Calculated maximum atomic spin moment, change in volume per atom and gap between filled and empty levels of point defects in crystals that contain oxygen

We report calculated maximum atomic spin moment, change in volume per atom and gap between filled and empty levels for 6 point defects in crystals that contain oxygen. Calculations used r2SCAN0 in the unnamed plane-wave code.

```json
[
  {"crystal": "Ba3V2O8", "crystal structure": "R-3m", "defect": "12.5% P", "max. spin moment of an atom (μB)": 0.4, "change in volume (%)": 15.9, "gap between filled and empty levels (eV)": 2.1},
  {"crystal": "Bi2SiO5", "crystal structure": "Cmc2_1", "defect": "Sb-doped, cell of 32 atoms", "max. spin moment of an atom (μB)": 0.2, "change in volume (%)": 6.4, "gap between filled and empty levels (eV)": 2.4},
  {"crystal": "Na3InP2O8", "crystal structure": "C2/m", "defect": "Sn-doped, cell of 56 atoms", "max. spin moment of an atom (μB)": 0.8, "change in volume (%)": 3.3, "gap between filled and empty levels (eV)": 3.9},
  {"crystal": "Sc2O3", "crystal structure": "C2/m", "defect": "P-doped, cell of 45 atoms", "max. spin moment of an atom (μB)": 0.4, "change in volume (%)": 3.0, "gap between filled and empty levels (eV)": 2.5},
  {"crystal": "CaNi4O8", "crystal structure": "R-3m", "defect": "S-doped, cell of 26 atoms", "max. spin moment of an atom (μB)": 1.8, "change in volume (%)": 1.6, "gap between filled and empty levels (eV)": 2.6},
  {"crystal": "ZrSiO4", "crystal structure": "I4_1/amd", "defect": "H-doped, cell of 36 atoms", "max. spin moment of an atom (μB)": 0.2, "change in volume (%)": 0.9, "gap between filled and empty levels (eV)": 2.2}
]
```

The gap between filled and empty levels ranges from 2.1 eV for Ba3V2O8 with 12.5% P to 3.9 eV for Sn-doped Na3InP2O8. Crystals with a larger maximum atomic spin moment tend to have a larger gap between filled and empty levels. Ba3V2O8 with 12.5% P deviates from this trend: its maximum atomic spin moment (0.4 μB) exceeds that of Sb-doped Bi2SiO5 (0.2 μB), yet its gap between filled and empty levels (2.1 eV) is smaller than that of Sb-doped Bi2SiO5 (2.4 eV).